The table below lists the electron affinity, band gap and ionisation energy of 8 films that contain gallium, calculated with r2SCAN in VASP.

```
crystal,crystal structure,film,electron affinity (eV),band gap (eV),ionisation energy (eV)
AlGa4As5(100),Imm2,4.0 Å,3.6,1.99,5.560
Ga2AsP(11-20),R3m,9.8 Å,4.2,1.14,5.348
Al2GaAs2P(11-20),P3m1,4.0 Å,3.6,2.28,5.896
Ga2SeS(100),Pmn2_1,9.3 Å,4.0,1.38,5.425
Ga3Sb2As(010),Imm2,12.7 Å,4.2,0.57,4.766
AlGa2AsP2(11-20),P3m1,7.9 Å,4.1,1.50,5.609
Ga6Sb2AsP3(100),C2,6.1 Å,4.7,0.69,5.366
Sc2Ga3N5(110),–,"8 Å, Sc at the surface",2.2,0.86,3.025
```

On the whole, the band gap tended to be larger where the ionisation energy was higher. Ga3Sb2As(010) and Sc2Ga3N5(110) went against the tendency. The ionisation energy was higher for Ga3Sb2As(010) (4.766 eV) than for Sc2Ga3N5(110) (3.025 eV), while the band gap of Ga3Sb2As(010) (0.57 eV) was smaller than that of Sc2Ga3N5(110) (0.86 eV). The highest ionisation energy in the table was found for Al2GaAs2P(11-20), at 5.896 eV. The lowest ionisation energy was that of Sc2Ga3N5(110), at 3.025 eV. We split the table into the 3 crystals that contain aluminium and the rest. Their mean ionisation energies were 5.688 eV and 4.786 eV.